The table lists density and Poisson's ratio for 14 crystals that contain bromine. All values were calculated with PBE in VASP.

| crystal | density (g/cm³) | Poisson's ratio |
|---|---|---|
| Cu4Br3Cl (Pm-3m) | 5.753 | 0.42 |
| CuAg3Br4 (P-43m) | 5.025 | 0.41 |
| CuBr (wurtzite) | 5.070 | 0.37 |
| RbHgBr3 (cubic perovskite) | 4.847 | 0.35 |
| Mg2PBr (P3m1) | 2.831 | 0.32 |
| TlBr (rock salt) | 6.077 | 0.32 |
| RbSnBr3 (cubic perovskite) | 3.652 | 0.32 |
| CaPdBr6 (R-3) | 4.328 | 0.30 |
| CsK3I2Br2 (I4/mmm) | 2.951 | 0.28 |
| Cs2BrCl (P4/mmm) | 3.981 | 0.28 |
| RbGeBr3 (cubic perovskite) | 3.825 | 0.28 |
| KScPBr (R3m) | 2.980 | 0.28 |
| CsCaIBr2 (P4/mmm) | 3.659 | 0.27 |
| Na4BrCl3 (Pm-3m) | 2.396 | 0.25 |

As a rule, the Poisson's ratio is higher in crystals whose density is higher. Compare Cs2BrCl with Mg2PBr. The density is 3.981 g/cm³ for Cs2BrCl and 2.831 g/cm³ for Mg2PBr, so it is higher for Cs2BrCl. The Poisson's ratio is 0.28 for Cs2BrCl and 0.32 for Mg2PBr, which is lower for Cs2BrCl. Another exception is TlBr compared with CuAg3Br4. TlBr has the higher density, at 6.077 g/cm³ against 5.025 g/cm³. Its Poisson's ratio is nonetheless lower, at 0.32 against 0.41. The highest Poisson's ratio in the table is that of Cu4Br3Cl, 0.42. The lowest is that of Na4BrCl3, 0.25. Some of the crystals listed exist only on paper. These calculations cannot show whether all of them can be made.